### Crystals of space group Cm and their density, formation energy and volume per atom

For 9 crystals of space group Cm, we calculated the density, formation energy and volume per atom with r2SCAN as implemented in VASP. Unlike the other columns, the mean atomic mass was not calculated but taken from the formula.

```
crystal       mean atomic mass (u)  density (g/cm³)  formation energy (eV/atom)  volume per atom (Å³)
Zn2Al3GaO8                    29.2             4.89                     −2.5911                   9.9
ZrHfTi2N4                     52.7             8.12                     −1.9531                  10.8
MgCd4HgSe3S3                  84.0             5.20                     −0.8002                  26.8
V3MnAl2B4                     30.5             5.16                     −0.5605                   9.8
Zr3GeSn2                      97.3             7.36                     −0.5010                  21.9
AlGa2BAs4                     59.6             4.86                     −0.2893                  20.4
AlGa3Sb3As                    84.5             5.12                     −0.2788                  27.4
Al4GaB3As8                    50.6             4.34                     −0.2094                  19.3
Si4Ge3Sn2C3                   50.3             4.89                      0.3764                  17.1
```

The largest volume per atom in the table belongs to AlGa3Sb3As, at 27.4 Å³, and the smallest volume per atom to V3MnAl2B4, at 9.8 Å³. In most cases, the crystals with the larger volume per atom also have the higher mean atomic mass. The tendency does not hold for Zn2Al3GaO8 and V3MnAl2B4. Although Zn2Al3GaO8 has a larger volume per atom, 9.9 Å³ compared with 9.8 Å³, its mean atomic mass of 29.2 u is lower than the 30.5 u of V3MnAl2B4.